**Computed densities of states near the Fermi level of crystals of two elements**

We calculated the densities of states near the Fermi level of 7 crystals of two elements. The method was r2SCAN+rVV10, and the program was VASP. The results are in the table. The crystal structures had been relaxed with PBE before these calculations. The mean atomic mass in the table followed directly from each formula.

```json
[
  {"crystal": "Ta2Se5", "structure": "I4/mmm", "mean atomic mass (u)": 108, "DOS within 0.2 eV of the Fermi level (states/eV per atom)": 0.48},
  {"crystal": "TaP", "structure": "WC type", "mean atomic mass (u)": 106, "DOS within 0.2 eV of the Fermi level (states/eV per atom)": 0.14},
  {"crystal": "Cd3N", "structure": "P6_322", "mean atomic mass (u)": 88, "DOS within 0.2 eV of the Fermi level (states/eV per atom)": 0.32},
  {"crystal": "TaAs", "structure": "NiAs type", "mean atomic mass (u)": 128, "DOS within 0.2 eV of the Fermi level (states/eV per atom)": 0.30},
  {"crystal": "BiSb", "structure": "zinc blende", "mean atomic mass (u)": 165, "DOS within 0.2 eV of the Fermi level (states/eV per atom)": 0.46},
  {"crystal": "NiSb2", "structure": "Pnnm", "mean atomic mass (u)": 101, "DOS within 0.2 eV of the Fermi level (states/eV per atom)": 0.40},
  {"crystal": "MnCu5", "structure": "P2/m", "mean atomic mass (u)": 62, "DOS within 0.2 eV of the Fermi level (states/eV per atom)": 0.37}
]
```

Density of states near the Fermi level and mean atomic mass showed no clear relation in this table.